# Crystals that contain tellurium: density and mean nearest-neighbour distance

For this table we took 10 crystals that contain tellurium and ran PET-OMat-S calculations in UPET 0.3.1 to get their density and mean nearest-neighbour distance.

| crystal | density (g/cm³) | mean nearest-neighbour distance (Å) |
|---|---|---|
| Zn4CdTeS4 (R3m) | 4.6 | 2.42 |
| AgPTe3 (C2/m) | 5.8 | 2.61 |
| Sn4Te2SeS (Pmm2) | 5.9 | 2.99 |
| CuGe4Te2Se3 (I4mm) | 5.9 | 2.64 |
| GeSnTe2 (R-3m) | 6.2 | 3.07 |
| Sb8TeSe3 (P3m1) | 6.2 | 2.94 |
| CdSnTeSe (R3m) | 6.4 | 2.95 |
| CdPb2Te2Se (I4mm) | 7.6 | 3.04 |
| CdPb3Te4 (I4/mmm) | 7.6 | 3.18 |
| CdPb4Te5 (C2/m) | 7.7 | 3.18 |

As a tendency rather than a strict rule, the crystals with the larger mean nearest-neighbour distances also had the higher densities. Take Sn4Te2SeS and Sb8TeSe3. Sn4Te2SeS had a larger mean nearest-neighbour distance (2.99 Å vs. 2.94 Å) but a lower density (5.9 g/cm³ vs. 6.2 g/cm³), which went against the trend. The mean nearest-neighbour distance alone did not settle the density. GeSnTe2 at 3.07 Å and CdPb2Te2Se at 3.04 Å were close in mean nearest-neighbour distance, yet their densities were 6.2 g/cm³ and 7.6 g/cm³. CdPb4Te5 stood out with the highest density of the set, 7.7 g/cm³, and Zn4CdTeS4 with the lowest density, 4.6 g/cm³. We grouped together the 3 crystals that contain lead. Their density averaged 7.6 g/cm³, while the other crystals averaged 5.9 g/cm³.